# Computed mean nearest-neighbour distance, Fermi velocity and density of some crystals that contain indium

Calculations with vdW-DF-C09 in SIESTA give the mean nearest-neighbour distance, Fermi velocity and density of the 16 crystals that contain indium collected in the table.

| crystal | structure | mean nearest-neighbour distance (Å) | mean Fermi velocity (×10⁵ m/s) | density (g/cm³) |
|---|---|---|---|---|
| InCuPb2 | P4/mmm | 3.23 | 9.775 | 10.106 |
| InSb | P4/mmm | 3.05 | 10.912 | 6.801 |
| InAu | Imma | 2.94 | 10.263 | 12.633 |
| InPt3 | Cu3Au type | 2.83 | 3.911 | 18.051 |
| InNi2Sn | Heusler | 2.71 | 7.941 | 9.465 |
| LaInAg2 | Heusler | 3.08 | 6.110 | 8.637 |
| InCuPt2 | P4/mmm | 2.77 | 6.081 | 15.341 |
| InCuAu2 | P4/mmm | 2.85 | 12.106 | 14.036 |
| Sc3In | Cu3Au type | 3.16 | 1.809 | 4.664 |
| YInAu2 | Heusler | 2.99 | 8.504 | 12.087 |
| InCu | Imma | 2.61 | 10.828 | 8.529 |
| InCuAg2 | P4/mmm | 2.82 | 11.632 | 9.734 |
| GaInSe2 | R-3m | 2.86 | 5.717 | 5.957 |
| InAg3 | Cu3Au type | 2.93 | 12.543 | 10.224 |
| YIn3 | Cu3Au type | 3.24 | 7.384 | 7.483 |
| Ga2InCu | P4/mmm | 2.91 | 12.386 | 7.351 |

Ordering the crystals by Fermi velocity does not bring any evident order to their mean nearest-neighbour distance. The 6 crystals that contain copper have a mean Fermi velocity of 10.468 ×10⁵ m/s, the others one of 7.509 ×10⁵ m/s. Of all the crystals listed, InAg3 has the highest Fermi velocity (12.543 ×10⁵ m/s) and Sc3In the lowest (1.809 ×10⁵ m/s).